**Net spin moment per atom and volume per atom for crystals that contain vanadium**

The net spin moment per atom and volume per atom given below for 10 crystals that contain vanadium were obtained from PBE+U calculations performed with VASP 6.6.1.

| crystal | structure | net moment per atom (μB) | volume per atom (Å³) |
|---|---|---|---|
| NaMgVF6 | P-31c | 0.222 | 12.17 |
| VPbBO4 | Cmce | 0.286 | 12.25 |
| V2RhMoO8 | C2/m | 0.250 | 12.43 |
| Sr2VP2O9 | Cc | 0.071 | 12.50 |
| V2Pb2O7 | Imma | 0.000 | 12.87 |
| Ba3V2CdO9 | P-3m1 | 0.000 | 13.84 |
| VAg2O2F | P-1 | 0.000 | 13.97 |
| V2Ag3SbO6 | C2/m | 0.000 | 14.85 |
| RbKVF6 | P2_1 | 0.111 | 17.07 |
| V2In2Tl2O7 | P-3m1 | 0.000 | 19.00 |

Crystals with a larger volume per atom generally have a smaller net spin moment per atom, although the trend is not without exceptions. RbKVF6 and V2Pb2O7 provide a counterexample. The volume per atom of RbKVF6 is larger (17.07 Å³ against 12.87 Å³), but the net spin moment per atom of RbKVF6 is larger (0.111 μB against 0.000 μB). V2RhMoO8 (12.43 Å³) and Sr2VP2O9 (12.50 Å³) differ little in volume per atom. Their net spin moments per atom, 0.250 μB and 0.071 μB, are however clearly distinct.

No conclusion about the synthesis of these crystals can be drawn from calculations of this type, and some of the structures exist only on paper.